Maximum atomic spin moment and gap between filled and empty levels for cobalt-doped crystals

This table lists maximum atomic spin moment and gap between filled and empty levels for 8 cobalt-doped crystals. All values were calculated with r2SCAN in VASP. Geometries were taken from a PBEsol relaxation done beforehand.

```
crystal   crystal structure                                                               defect  max. spin moment of an atom (μB)  gap between filled and empty levels (eV)
OsAs2                  Pnnm  Co-doped, +0.5% biaxial strain in the (010) plane, cell of 24 atoms                             0.922                                       0.5
SiGe            zinc blende                                           Co-doped, cell of 32 atoms                             1.216                                       0.0
Li6MgCl8              Fm-3m                                           Co-doped, cell of 30 atoms                             1.882                                       2.8
RbAgO                I4/mmm                                           Co-doped, cell of 36 atoms                             1.885                                       0.6
GaCuSe2               I-42d                                           Co-doped, cell of 32 atoms                             1.896                                       0.0
GaAgTe2               I-42d                                           Co-doped, cell of 32 atoms                             1.974                                       0.0
CuCrO2                 C2/m                                           Co-doped, cell of 32 atoms                             2.813                                       1.5
NaCrS2                 R-3m                                           Co-doped, cell of 28 atoms                             3.018                                       1.7
```

Sorting by gap between filled and empty levels gives no clear order in maximum atomic spin moment.